For each of 11 point defects in crystals that contain aluminium, the workflow calculated the change in volume per atom and distance to the site's neighbours with PET-OMAD-S, using UPET. The results are collected in the following table.

| crystal | crystal structure | defect | change in volume (%) | mean distance to neighbours (Å) |
|---|---|---|---|---|
| ZrHf3Al2N2 | P3m1 | 25% Ga | -0.4 | 3.030 |
| Ti3Nb3Al2C4 | P3m1 | 12.5% Hg | 0.8 | 3.011 |
| TaAl5 | P6_322 | 3.33% Hg | 1.3 | 2.883 |
| Zr3Hf3Al2N2 | Amm2 | 25% Ga | -0.5 | 2.847 |
| Ba3Al3Ga2 | P6_3/mmc | Li-doped, cell of 32 atoms | 0.8 | 2.721 |
| GaAlAs2 | Cm | 12.5% Se, −0.8% biaxial strain in the (100) plane | 0.3 | 2.546 |
| YScAlN3 | P3m1 | 3.7% Se | 2.8 | 2.519 |
| BaAl9Fe2 | P6/mmm | 25% Cu | 0.7 | 2.516 |
| AlCo | CsCl type | 6.25% Ru | 1.2 | 2.480 |
| Al3Ni2 | P-3m1 | Si-doped, cell of 30 atoms | -0.8 | 2.354 |
| AlGaIn2P4 | Cm | Zn-doped, −2% biaxial strain in the (001) plane, cell of 32 atoms | -0.1 | 2.343 |

- The largest change in volume per atom in this set belongs to YScAlN3 with 3.7% Se (2.8 %), and the smallest change in volume per atom belongs to Si-doped Al3Ni2 (-0.8 %).
- Sorting the table by distance to the site's neighbours does not bring the change in volume per atom into any recognisable order.
- The comparison of YScAlN3 with 3.7% Se with BaAl9Fe2 with 25% Cu shows that nearly equal distance to the site's neighbours (2.519 Å against 2.516 Å) can come with a clearly different change in volume per atom (2.8 % against 0.7 %).